Calculated density of states near the Fermi level and work function for films with (11-20) faces

The following table collects the density of states near the Fermi level and work function for 7 films with (11-20) faces. Every entry comes from a calculation with LDA in VASP. Before these calculations, the crystal structures had been relaxed with PBEsol.

| crystal | crystal structure | film | DOS within 0.2 eV of the Fermi level (states/eV per atom) | work function (eV) |
|---|---|---|---|---|
| CoNi(11-20) | WC type | 7.4 Å | 1.48 | 4.8 |
| Ti2C(11-20) | R-3m | 4.6 Å | 1.24 | 3.5 |
| Sc4Ta6C5(11-20) | – | 8 Å, Sc at the surface | 0.89 | 3.1 |
| CrPtTe2(11-20) | P-3m1 | 6.2 Å | 0.69 | 4.8 |
| MgPb2(11-20) | P-6m2 | 6.9 Å | 0.42 | 3.8 |
| ZnCrTe2(11-20) | R-3m | 3.9 Å | 0.42 | 4.7 |
| Si2GeC(11-20) | P3m1 | 8.5 Å | 0.18 | 4.5 |

Comparing work function with density of states near the Fermi level, we find no clear relation between the two in this table.